Calculations with LDA+U, carried out in SIESTA 5.4.2, give the electron affinity, ionisation energy and band gap of the 7 films that contain oxygen listed below. Prior to the calculations reported here, each structure was relaxed with PBEsol.

```
crystal        crystal structure    film  electron affinity (eV)  ionisation energy (eV)  band gap (eV)
NiWO4(110)                  P2/c  10.6 Å                     6.3                   7.779           1.52
TiGeO4(010)                 Cmmm   6.4 Å                     5.9                   8.007           2.08
MgV2O6(110)                 C2/m   9.8 Å                     4.9                   7.512           2.58
TaVO5(010)                P2_1/m   5.6 Å                     4.8                   6.989           2.14
Li2MnO2F(010)                 Cc   8.7 Å                     4.4                   4.752           0.40
TiO2(110)               I4_1/amd   4.0 Å                     3.8                   6.120           2.27
ZrTiO4(100)                I-4m2   7.8 Å                     3.7                   6.902           3.16
```

The ionisation energy spans from 4.752 eV for Li2MnO2F(010) up to 8.007 eV for TiGeO4(010). Where the electron affinity is larger, the ionisation energy is mostly higher too. Li2MnO2F(010) and ZrTiO4(100) run against this tendency: the electron affinity of Li2MnO2F(010) is larger (4.4 eV against 3.7 eV), yet its ionisation energy is lower (4.752 eV against 6.902 eV).